# Computed density, Debye temperature and longitudinal speed of sound for crystals that contain magnesium

The table below lists the density, Debye temperature and longitudinal speed of sound of 9 crystals that contain magnesium, all calculated with PBEsol in VASP.

```
crystal        structure  density (g/cm³)  elastic Debye temperature (K)  longitudinal speed of sound (km/s)
MgAuSb      half-Heusler              8.5                            216                                 3.7
MgZn2BeTe4          P3m1              5.0                            223                                 3.9
MgZnSe2            P-4m2              4.2                            249                                 4.4
MgAl4CdS8          F-43m              3.1                            417                                 6.5
CaMgO2              R-3m              3.5                            729                                 8.4
Mg2ZnCdSO3            Pm              4.3                            348                                 5.6
MgNiF4              Cmmm              4.0                            509                                 6.6
MgCdS2             P-4m2              3.5                            262                                 4.9
Mg2TeSe              R3m              3.6                            208                                 4.0
```

Crystals with a higher longitudinal speed of sound mostly show a lower density, although not every pair need follow this. One exception is given by Mg2ZnCdSO3 and Mg2TeSe: the longitudinal speed of sound is higher for Mg2ZnCdSO3 (5.6 km/s) than for Mg2TeSe (4.0 km/s), while the density is higher for Mg2ZnCdSO3 (4.3 g/cm³) than for Mg2TeSe (3.6 g/cm³). Looking at the density, the largest value belongs to MgAuSb (8.5 g/cm³) and the smallest to MgAl4CdS8 (3.1 g/cm³).